Listed below are the density and band gap of 12 crystals that contain germanium. The values were calculated with SIESTA at the AM05 level.

```
crystal,density (g/cm³),band gap (eV)
GePb (zinc blende),7.1,0.000
Si3Ge4Pb (P-43m),5.1,0.000
TiGe (zinc blende),4.2,0.189
GeSnO4 (P-4m2),6.5,0.396
SiGe (wurtzite),3.9,0.432
Cu4SiGeS6 (P1),4.3,0.484
Zr2SiGe3N8 (Cm),5.7,0.886
TiGeO4 (P-4m2),5.2,1.707
SiGeSn2O8 (P-4m2),2.7,1.803
Li4SiGeS6 (P1),2.2,2.460
Ti3GeO8 (R3m),2.0,3.546
Mg4SiGeO8 (P3m1),3.5,3.745
```

As a general tendency, crystals whose density is higher have a smaller band gap. One counterexample is found in Zr2SiGe3N8, whose density is higher than that of TiGe (5.7 g/cm³ against 4.2 g/cm³) while its band gap is larger (0.886 eV against 0.189 eV). Among the crystals listed, GePb exhibits the highest density, at 7.1 g/cm³, while Ti3GeO8 exhibits the lowest, at 2.0 g/cm³.

It is known that AM05 tends to give band gaps below the measured values.